Here we list maximum atomic spin moment, maximum shift of a host atom and outward shift of the neighbours for 8 point defects in crystals that contain silicon. The calculations used PBEsol and were run in VASP.

| crystal | crystal structure | defect | max. spin moment of an atom (μB) | max. shift of a host atom (Å) | mean outward shift of neighbours (Å) |
|---|---|---|---|---|---|
| MgSiN2 | Pna2_1 | N vacancy (site 2 of 2), cell of 31 atoms | 0.137 | 0.1 | 0.02 |
| La2Ti2SiO9 | C2/m | Ti vacancy (site 1 of 2), cell of 27 atoms | 0.537 | 0.3 | 0.19 |
| CeCoSi | P4/nmm | Ce-on-Co antisite, cell of 24 atoms | 0.441 | 0.4 | 0.38 |
| Si3N4 | P31c | N vacancy (site 1 of 4), cell of 27 atoms | 0.199 | 0.2 | -0.05 |
| Mg2SiSnN4 | I-4 | Mg-on-Si antisite, cell of 32 atoms | 0.236 | 0.3 | 0.26 |
| SiSn | P3m1 | Si vacancy (site 2 of 3), cell of 23 atoms | 0.001 | 0.5 | -0.32 |
| Mg2TiSiO6 | R3 | Ti vacancy, cell of 39 atoms | 0.489 | 0.3 | 0.18 |
| SiP | – | Si-on-P antisite (site 1 of 3), sheet, cell of 36 atoms | 0.234 | 0.1 | 0.09 |

The largest outward shift of the neighbours belongs to the Ce-on-Co antisite in CeCoSi (0.38 Å). The smallest outward shift of the neighbours belongs to the Si vacancy in SiSn (-0.32 Å). Crystals with a larger maximum atomic spin moment mostly have a larger outward shift of the neighbours as well. There are exceptions. The Ti vacancy in La2Ti2SiO9 is an exception. Its maximum atomic spin moment is larger than that of the Ce-on-Co antisite in CeCoSi (0.537 μB against 0.441 μB). Yet its outward shift of the neighbours is smaller: 0.19 Å against 0.38 Å. Likewise, the Ti vacancy in Mg2TiSiO6 has a larger maximum atomic spin moment than the Mg-on-Si antisite in Mg2SiSnN4, 0.489 μB against 0.236 μB, but a smaller outward shift of the neighbours, 0.18 Å against 0.26 Å.